## Elastic constant C44, transverse speed of sound, density and bulk modulus of crystals that contain vanadium

For 14 crystals that contain vanadium, elastic constant C44, transverse speed of sound, density and bulk modulus as calculated with PET-MAD-S 1.6 using UPET.

```
crystal             C44 (GPa)  transverse speed of sound (km/s)  density (g/cm³)  bulk modulus (GPa)
VSbC2 (P6_3mc)             37                             3.118              5.9               151.9
VMoC2 (R3m)                46                             2.841              5.8               212.1
ScV2IN2 (P-6m2)            48                             3.441              5.9               139.4
Sc6VTe2 (P-62m)            51                             2.665              4.7                59.1
VInSi2O8 (I-4m2)           64                             4.226              4.8               218.1
V2C (CdI2 type)            64                             4.465              5.9               213.2
TaV2 (cubic Laves)         71                             2.736             10.5               171.1
V2GaC (R-3m)              104                             4.013              6.4               149.4
NbVSiC (R3m)              107                             3.927              6.0               193.6
VMoC2 (P4/mmm)            108                             4.399              7.3               272.5
ZrVCN (P4/mmm)            125                             4.857              6.3               260.3
Hf2NbVN4 (P-6m2)          161                             4.087             11.0               265.4
Ti3Nb2V2N7 (R3m)          177                             4.431              6.5               271.1
NbVN2 (P-6)               183                             5.207              6.8               293.4
```

On the whole, the higher the elastic constant C44, the higher the density. Against the trend, ZrVCN has a higher elastic constant C44 than TaV2, 125 GPa against 71 GPa, while its density of 6.3 g/cm³ is lower than the 10.5 g/cm³ of TaV2. The highest density belongs to Hf2NbVN4 at 11.0 g/cm³, the lowest density to Sc6VTe2 at 4.7 g/cm³. Some of these crystals exist only on paper, and calculations of this kind cannot tell whether they can be made.